I ran PBE calculations in GPAW for 13 crystals of the WC type. The table gives their lattice parameter c, density and volume per atom. Mean atomic mass needs no calculation here. The formula alone gives it.

```
crystal  mean atomic mass (u)  c (Å)  density (g/cm³)  volume per atom (Å³)
ScNb                       69  5.046             5.58                 20.52
SiSb                       75  5.041             5.64                 22.04
GeC                        42  2.769             6.20                 11.33
NbP                        62  3.337             6.42                 16.01
CrN                        33  2.596             6.78                  8.08
MoN                        55  2.847             9.00                 10.15
TaP                       106  3.340            11.02                 15.97
AgRu                      104  4.822            11.08                 15.66
AlW                       105  4.453            11.17                 15.67
TaAs                      128  3.486            12.05                 17.64
TaN                        97  2.899            14.81                 10.93
WN                         99  2.900            15.92                 10.32
CoOs                      125  4.107            16.41                 12.61
```

For volume per atom, SiSb is at the top with 22.04 Å³. CrN is at the bottom with 8.08 Å³. Crystals with a larger volume per atom mostly have a larger lattice parameter c as well. It is a tendency, not a strict rule.

NbP and AgRu go against this. NbP has the larger volume per atom, 16.01 Å³ against 15.66 Å³. Yet its lattice parameter c is smaller, 3.337 Å against 4.822 Å. Similar volume per atom doesn't mean similar lattice parameter c here. TaP and AgRu have 15.97 Å³ and 15.66 Å³ for the first, and 3.340 Å and 4.822 Å for the second. With PBE, volumes usually come out slightly too large. The densities come out slightly too low as a result.